This table reports calculated density, effective hole mass and effective electron mass for 15 crystals that contain selenium. The calculations were made with SCAN in VASP. The mean atomic mass follows directly from the formula and does not depend on the calculations.

```
crystal     structure  density (g/cm³)  mean atomic mass (u)  hole mass (mₑ)  electron mass (mₑ)
Ge2SeSO6           Pm              3.7                  35.2            1.71               0.739
MgSe        rock salt              4.2                  51.6            0.40               0.297
CaMg2Se3        P-3m1              4.1                  54.3            0.44               0.411
CaSe        rock salt              3.8                  59.5            0.43               0.399
Pb2SeSO6           Pm              6.9                  62.1            1.91               0.580
La2HSeSF         P3m1              5.8                  68.1            1.40               0.442
Ca3SnSe4         Pmmm              4.3                  69.4            0.25               0.156
LuScAl2Se6     P2_1/c              5.4                  74.8            0.43               1.271
La2HSe2F        P-6m2              6.2                  76.0            1.01               0.422
MgCd2Se3         Imm2              4.9                  81.0            0.38               0.142
Ba3SeS2         P-6m2              4.5                  92.5            1.88               0.639
NbAu3Se4        P-43m              7.8                 125.0            0.39               0.171
Pb4Se3S         P-6m2              6.6                 137.2            0.26               0.264
PbSe        rock salt              8.2                 143.1            0.12               0.141
CsAu3Se2        P-3m1              7.9                 147.0            0.56               0.332
```

The effective hole mass is largest for Pb2SeSO6 and smallest for PbSe, with values of 1.91 mₑ and 0.12 mₑ. A larger effective hole mass usually goes together with a larger effective electron mass in this table. La2HSeSF does not fit this tendency: its effective hole mass is larger than that of LuScAl2Se6 (1.40 mₑ against 0.43 mₑ), yet its effective electron mass is smaller (0.442 mₑ against 1.271 mₑ). Pb2SeSO6 and Ge2SeSO6 also depart from the tendency. Although the effective hole mass of Pb2SeSO6 is larger, at 1.91 mₑ compared with 1.71 mₑ for Ge2SeSO6, its effective electron mass (0.580 mₑ) is smaller than that of Ge2SeSO6 (0.739 mₑ). Crystals that contain sulfur, of which there are 5, average 1.43 mₑ in effective hole mass, while the others average 0.44 mₑ.